### Computed lattice parameter b, band gap, formation energy and lattice parameter a across crystals of space group P2_1/m that contain germanium

The table lists the lattice parameter b, band gap, formation energy and lattice parameter a of 6 crystals of space group P2_1/m that contain germanium, calculated with r2SCAN+rVV10 in the unnamed code.

```
crystal    b (Å)  band gap (eV)  formation energy (eV/atom)   a (Å)
Ge2SeS    3.7099            1.2                       -0.27  4.4950
Ge2TeS    3.9236            0.3                       -0.13  4.4437
Ni2SiGe   3.3999            0.0                       -0.38  5.1721
NiPdSiGe  3.4281            0.0                       -0.42  5.4134
NiPtSiGe  3.5314            0.0                       -0.49  5.3200
Pt2SiGe   3.6369            0.0                       -0.58  5.6712
```

Crystals with a larger lattice parameter a mostly have a lower formation energy. The tendency fails for NiPdSiGe and NiPtSiGe. Although NiPdSiGe has the larger lattice parameter a, 5.4134 Å against 5.3200 Å, its formation energy of -0.42 eV/atom is higher than the -0.49 eV/atom of NiPtSiGe. The 3 crystals that contain nickel have a mean lattice parameter a of 5.3018 Å, the others one of 4.8700 Å.